### The effective electron mass, minimum direct gap and volume per atom of crystals that contain scandium

In the table that follows, 10 crystals that contain scandium are listed together with their effective electron mass, minimum direct gap and volume per atom, as calculated with PBEsol in GPAW.

| crystal | electron mass (mₑ) | minimum direct gap (eV) | volume per atom (Å³) |
|---|---|---|---|
| LuScAl2Se6 (P2_1/c) | 1.3 | 0.537 | 22.7 |
| CsRb2ScF6 (I4/m) | 0.5 | 6.311 | 20.2 |
| Sc2CS (R3m) | 1.5 | 0.702 | 19.4 |
| KScF4 (I-4m2) | 2.6 | 5.978 | 16.2 |
| ScInO3 (P6_3/mmc) | 0.3 | 2.377 | 12.7 |
| ScTaGe2O6 (Fm-3m) | 0.3 | 1.650 | 12.7 |
| Sc2AlN3 (R3) | 0.5 | 2.064 | 12.1 |
| Sc2O3 (R-3c) | 1.6 | 4.278 | 11.5 |
| ScBO3 (R-3c) | 1.4 | 4.252 | 9.9 |
| YScAg2H8 (I-4) | 0.4 | 0.864 | 9.8 |

The volume per atom ranges from 9.8 Å³ for YScAg2H8 to 22.7 Å³ for LuScAl2Se6. The volume per atom and the effective electron mass do not appear to be related in any clear way for the crystals listed here.

A nearly equal volume per atom is found for ScBO3 (9.9 Å³) and YScAg2H8 (9.8 Å³), whereas the effective electron mass is 1.4 mₑ for the former and 0.4 mₑ for the latter. When the 4 crystals that contain oxygen are taken separately, their volumes per atom average 11.7 Å³. The other crystals average 16.7 Å³.